### Crystals that contain tungsten: densities of states near the Fermi level

Using Quantum ESPRESSO 7.5 with PBEsol, the densities of states near the Fermi level were calculated for 14 crystals that contain tungsten, and the results are collected in the table below. For the relaxation of the crystal structures, r2SCAN was used, a different method from the one behind these values. The mean atomic mass in the table is not a result of the calculations. It follows directly from the formula of each crystal.

```
crystal    structure  DOS within 0.2 eV of the Fermi level (states/eV per atom)  mean atomic mass (u)
KSrNbWO6       F-43m                                                      0.234                 49.95
CsSrNbWO6      F-43m                                                      0.243                 59.33
SrNbTlWO6      F-43m                                                      0.247                 66.47
Nb3WMo2C3       P3m1                                                      0.375                 76.72
TaWMo2P4        Pmm2                                                      0.440                 85.07
Al3WN2          Imm2                                                      0.443                 48.80
TaWMo2N4        Pmm2                                                      0.458                 76.59
ZrHfW2Mo2       Imm2                                                      0.488                138.22
WMo3N2          Imm2                                                      0.539                 83.28
WMo             Cmmm                                                      0.545                139.90
HfNbW2Mo2       Imm2                                                      0.563                138.50
WPb2          P6_222                                                      0.690                199.41
W4N3          I4/mmm                                                      0.716                111.05
HfWC2           Pmm2                                                      0.732                 96.59
```

HfWC2 has the highest density of states near the Fermi level in the table (0.732 states/eV per atom), while the lowest density of states near the Fermi level belongs to KSrNbWO6 (0.234 states/eV per atom). Crystals with a higher mean atomic mass mostly have a higher density of states near the Fermi level as well, although this is a tendency and not a strict rule. WMo and HfWC2 go against this tendency. WMo has the higher mean atomic mass of the two (139.90 u against 96.59 u), but its density of states near the Fermi level (0.545 states/eV per atom) is lower than that of HfWC2 (0.732 states/eV per atom). Taking only the 3 crystals that contain oxygen, the mean density of states near the Fermi level comes out as 0.241 states/eV per atom, compared with 0.544 states/eV per atom for the remaining ones. It should be kept in mind that these calculations cannot tell whether every one of these crystals can be made. Some of them exist only on paper.